For 11 crystals that contain zirconium I ran SevenNet-l3i5+D3(BJ) calculations in SevenNet. The table shows the resulting shear modulus and volume per atom. The average atomic mass is fixed by the formula, so it doesn't depend on the calculations.

```
crystal     structure  shear modulus (GPa)  volume per atom (Å³)  mean atomic mass (u)
Zr2NiPtGe2      P-4m2                   42                  18.1                    97
ZrHfI4Cl4          P2                    5                  34.1                    92
ZrSe2       CdI2 type                   21                  24.7                    83
Zr2Se3S          P3m1                   22                  24.0                    75
Ba2ZrPbO6      P4/mmm                   76                  15.6                    67
ZrHf3O8            P1                   91                  11.6                    63
ZrHfTiSnO8       C222                   41                  13.6                    47
BaSrZrTiO6      F-43m                   90                  13.6                    46
ZrTiS4          P-3m1                   29                  20.1                    45
BaZrSi2O7        Imma                   95                  10.8                    36
ZrSi4C5           R3m                   43                  11.4                    26
```

I see a tendency for a larger volume per atom to come with a lower shear modulus, with a few entries that don't follow it. I'd point to BaSrZrTiO6 and ZrSi4C5 as one exception. The volume per atom is 13.6 Å³ for BaSrZrTiO6 and 11.4 Å³ for ZrSi4C5, while the shear modulus is 90 GPa for BaSrZrTiO6 and 43 GPa for ZrSi4C5, so the shear modulus of BaSrZrTiO6 is higher despite its larger volume per atom.